# Density and volume per atom of crystals of two elements

We calculated the density and volume per atom of 10 crystals of two elements with PBE, using the unnamed code, and list them in the table. The mean atomic mass needs no calculation of the crystal, since it follows from the formula alone.

| crystal | structure | density (g/cm³) | volume per atom (Å³) | mean atomic mass (u) |
|---|---|---|---|---|
| Si5C | Amm2 | 2.50 | 16.88 | 25 |
| Si3Ge | C2 | 3.39 | 19.19 | 39 |
| TiO2 | P4_2/nmc | 4.33 | 10.22 | 27 |
| ScCu | CsCl type | 5.21 | 17.29 | 54 |
| AlIn | P4/mmm | 5.30 | 22.22 | 71 |
| GaSn3 | Fm-3m | 6.75 | 26.20 | 106 |
| In3Sn | Cmmm | 6.96 | 27.63 | 116 |
| MnNi | CsCl type | 7.60 | 12.41 | 57 |
| Ni3Te2 | P2_1/m | 8.08 | 17.72 | 86 |
| TaZn2 | cubic Laves | 11.56 | 14.93 | 104 |

Of the crystals in the table, TaZn2 has the highest density, at 11.56 g/cm³, while Si5C has the lowest, at 2.50 g/cm³. On the whole, the density is higher where the mean atomic mass is higher, although the rule is not strict. Not every pair fits, however. Compared with MnNi, GaSn3 has the higher mean atomic mass, 106 u against 57 u, and still its density of 6.75 g/cm³ is lower than the 7.60 g/cm³ of MnNi. That GaSn3 is less dense than MnNi despite its heavier atoms is explained by its larger volume per atom, 26.20 Å³ compared with 12.41 Å³. Because density equals the mean atomic mass over the volume per atom, the extra room wins. GaSn3 and TaZn2 have nearly the same mean atomic mass, 106 u and 104 u, but clearly different densities, 6.75 g/cm³ and 11.56 g/cm³. PBE usually gives volumes slightly larger than measured, and so densities slightly too low.